Below are 6 crystals of space group P3m1. Their effective hole mass and effective electron mass were calculated with WC. The program was FLEUR. These calculations start from structures relaxed with PBEsol. Unlike the other values, the mean atomic mass is fixed by the formula.

```
crystal   hole mass (mₑ)  electron mass (mₑ)  mean atomic mass (u)
AlGa2As3             0.1               0.044                    65
Si3PbC4              0.6               0.344                    42
MgCdHgS3             0.2               0.099                    72
NaLiS2               1.3               0.487                    24
TiSiC2               0.3               0.898                    25
Al2InP3              0.3               0.341                    44
```

The effective hole mass and the mean atomic mass tend to move in opposite directions. There may be exceptions. The tendency does not hold for Si3PbC4 and TiSiC2. The effective hole mass of Si3PbC4 is 0.6 mₑ, that of TiSiC2 is 0.3 mₑ. The mean atomic mass of Si3PbC4 is 42 u, that of TiSiC2 is 25 u, so it is higher for Si3PbC4.